Computed values of minimum direct gap and mean nearest-neighbour distance for crystals that contain sulfur

Calculations with r2SCAN+rVV10 in VASP were carried out for 17 crystals that contain sulfur, and the resulting minimum direct gap and mean nearest-neighbour distance are tabulated below. The mean atomic mass is included for reference. It is fixed by the formula and does not come from the calculations.

| crystal | mean atomic mass (u) | minimum direct gap (eV) | mean nearest-neighbour distance (Å) |
|---|---|---|---|
| SiS2 (Ibam) | 30.74 | 3.45 | 2.1314 |
| MgSnP2S6 (C2) | 39.73 | 2.45 | 2.1770 |
| Mg3Bi2S2Cl8 (C2/m) | 55.91 | 2.33 | 2.5814 |
| GaInS2 (Cm) | 62.17 | 2.28 | 2.3959 |
| ZnPbS2 (P3m1) | 84.17 | 1.69 | 2.4487 |
| Mo3SnS8 (P-6m2) | 55.25 | 1.42 | 2.4499 |
| Ge2SeS (Pmn2_1) | 64.07 | 1.24 | 2.4844 |
| MoSnS4 (P-6m2) | 57.15 | 1.22 | 2.4991 |
| ZnCdSeS (P3m1) | 72.21 | 1.10 | 2.4459 |
| PtS2 (CdI2 type) | 86.40 | 1.02 | 2.3904 |
| WSeS (P-6m2) | 98.29 | 0.99 | 2.4679 |
| In2Ge2S5 (P-3m1) | 59.47 | 0.91 | 2.6050 |
| Ge8Te3Se4S (Pm) | 81.99 | 0.83 | 2.5616 |
| Sb4Te3S3 (Cm) | 96.60 | 0.81 | 2.7470 |
| Zr2Se3S (Cm) | 75.24 | 0.76 | 2.6279 |
| Ge2BiSbS5 (P3m1) | 70.70 | 0.68 | 2.6938 |
| ScSbTe2S (R3m) | 90.80 | 0.51 | 2.8299 |

The largest minimum direct gap in the table is found for SiS2, at 3.45 eV, and the smallest minimum direct gap for ScSbTe2S, at 0.51 eV. The mean nearest-neighbour distance and the minimum direct gap are seen to move in opposite directions in most cases, so that crystals with a larger mean nearest-neighbour distance tend to show a smaller minimum direct gap.

Exceptions do occur. For Mg3Bi2S2Cl8, a mean nearest-neighbour distance of 2.5814 Å is found together with a minimum direct gap of 2.33 eV, and for PtS2, a mean nearest-neighbour distance of 2.3904 Å together with a minimum direct gap of 1.02 eV. Thus Mg3Bi2S2Cl8 has the larger mean nearest-neighbour distance, but its minimum direct gap is larger. For the 3 crystals that contain antimony, the minimum direct gap averages 0.67 eV. The remaining crystals average 1.55 eV. A similar mean nearest-neighbour distance does not guarantee a similar minimum direct gap. For Mg3Bi2S2Cl8 and Ge8Te3Se4S, the mean nearest-neighbour distance is 2.5814 Å and 2.5616 Å, but the minimum direct gap is 2.33 eV and 0.83 eV.

The calculations do not decide whether all the crystals can be made, and some of them have not been made at all.